### Crystals that contain nitrogen compared by net spin moment per atom and degree of spin polarisation near the Fermi level

Calculated values only: net spin moment per atom and degree of spin polarisation near the Fermi level of 6 crystals that contain nitrogen, obtained with FLEUR MaX-R8.1 at the revPBE level. All calculations start from structures relaxed with PBE.

| crystal | net moment per atom (μB) | degree of spin polarisation (%) |
|---|---|---|
| Nb2CrWN4 (P-3m1) | 0.15 | 4.6 |
| Zr2VCN2 (Immm) | 0.17 | 30.6 |
| Ti2CrWN4 (P-3m1) | 0.26 | 12.9 |
| CrMoCN (R3m) | 0.31 | 14.2 |
| TiCrCN (P4/mmm) | 0.60 | 54.0 |
| CrN (rock salt) | 1.26 | 73.6 |

Broadly, where the degree of spin polarisation near the Fermi level is higher, the net spin moment per atom is larger too. Not every pair fits. Zr2VCN2 has 30.6 % for the degree of spin polarisation near the Fermi level and Ti2CrWN4 has 12.9 %, but the net spin moment per atom of Zr2VCN2 (0.17 μB) is smaller than that of Ti2CrWN4 (0.26 μB).